Maximum gap near the Fermi level, distance to the site's neighbours and change in volume per atom of point defects in crystals that contain phosphorus

Each row is one of 9 point defects in crystals that contain phosphorus, with its maximum gap near the Fermi level, distance to the site's neighbours and change in volume per atom as calculated with r2SCAN in VASP.

```
crystal     crystal structure                      defect  max. gap near the Fermi level (eV)  mean distance to neighbours (Å)  change in volume (%)
Li4Zn4As3P              P-43m  Te-doped, cell of 24 atoms                               0.922                             2.79                   4.7
GaAlP2                  P-4m2  Hg-doped, cell of 32 atoms                               1.772                             2.52                   1.2
AlGa2InP4               P-42m  Hg-doped, cell of 32 atoms                               1.598                             2.53                   1.2
B5As2P3                  Imm2  Ge-doped, cell of 30 atoms                               1.228                             2.07                   1.0
AlInAsP                   R3m                    12.5% Sn                               0.934                             2.64                   0.5
Al4As3P                  Pmm2  Ge-doped, cell of 32 atoms                               1.348                             2.45                   0.3
GaInP2                  P-4m2                      25% Si                               0.942                             2.32                  -0.5
CdP2                   I4_122                      25% Ag                               0.823                             2.56                  -1.8
Al5GaAs2P4                 Cm                     8.33% C                               1.800                             2.01                  -2.9
```

As a rough rule in this table, a larger distance to the site's neighbours goes along with a smaller maximum gap near the Fermi level, with some exceptions. One exception is Hg-doped GaAlP2 against Ge-doped B5As2P3: Hg-doped GaAlP2 has the larger distance to the site's neighbours (2.52 Å against 2.07 Å), yet its maximum gap near the Fermi level is larger, 1.772 eV against 1.228 eV. Nothing in the table has a distance to the site's neighbours above that of Te-doped Li4Zn4As3P, 2.79 Å, or below that of Al5GaAs2P4 with 8.33% C, 2.01 Å. In distance to the site's neighbours, Hg-doped AlGa2InP4 and CdP2 with 25% Ag are almost level, 2.53 Å against 2.56 Å. In maximum gap near the Fermi level they are clearly apart, 1.598 eV against 0.823 eV.